Listed: maximum atomic spin moment and density of states near the Fermi level of 9 films that contain antimony, computed with LDA in CP2K. Structures were relaxed beforehand with PBEsol, not with the method used here.

| crystal | crystal structure | film | max. spin moment of an atom (μB) | DOS within 0.2 eV of the Fermi level (states/eV per atom) |
|---|---|---|---|---|
| VSb2(101) | I4/mcm | 6.3 Å | 1.53 | 0.774 |
| NaFe2Sb2(100) | I4/mmm | 3.5 Å | 2.65 | 0.556 |
| CrSb(10-10) | NiAs type | 6.8 Å | 3.36 | 0.545 |
| Cr2SbAs(100) | Pmn2_1 | 5.5 Å | 3.62 | 0.579 |
| MnSiSb2(11-20) | P3m1 | 8.1 Å | 3.64 | 0.619 |
| Cr2SbTe(11-20) | P-6m2 | 8.0 Å | 3.81 | 0.574 |
| MnCo2Sb(110) | Heusler | 8.4 Å | 3.95 | 0.624 |
| MnNi2Sb(110) | Heusler | 4.2 Å | 4.14 | 0.739 |
| MnNiSb(110) | half-Heusler | 10.3 Å | 4.14 | 0.354 |

The mean maximum atomic spin moment is 3.97 μB for the 4 crystals that contain manganese and 2.99 μB for all others. Knowing the density of states near the Fermi level of a crystal here says little about its maximum atomic spin moment.